### Band gaps of crystals that contain zinc

We now look at 10 crystals that contain zinc. Their band gaps, as given below, come from AM05+U calculations carried out in VASP. The crystal structures were not relaxed with the same method. That step had already been done with r2SCAN. The mean atomic mass is simply worked out from the formula, so it is not a result of the calculations.

\begin{tabular}{lrr}
\hline
crystal & mean atomic mass (u) & band gap (eV) \\
\hline
MgZnO2 (P3m1) & 30.42 & 2.339 \\
Zn3HgSe4 (Cm) & 89.08 & 0.628 \\
Mg4ZnNi3O8 (P-6m2) & 29.17 & 1.751 \\
CaZnC2O6 (R-3) & 22.55 & 4.186 \\
ZnSe (wurtzite) & 72.18 & 1.584 \\
Mg2ZnNiO4 (Pm) & 29.58 & 1.466 \\
Mg4Zn3NiO8 (P3m1) & 30.00 & 1.819 \\
ZnHg3Se4 (Cm) & 122.88 & 0.000 \\
Zn2CdS3 (I-4m2) & 56.56 & 1.801 \\
Zn3Cd2Se2S3 (R3m) & 67.51 & 1.445 \\
\hline
\end{tabular}

The largest band gap in the table belongs to CaZnC2O6 (4.186 eV). The smallest band gap belongs to ZnHg3Se4 (0.000 eV). There is a general tendency for the mean atomic mass to be lower in crystals whose band gap is larger. Not every pair follows this. Although MgZnO2 has a larger band gap than Mg4ZnNi3O8 (2.339 eV against 1.751 eV), its mean atomic mass is higher (30.42 u against 29.17 u). The 4 crystals that contain selenium have a mean band gap of 0.914 eV, while the others have a mean of 2.227 eV.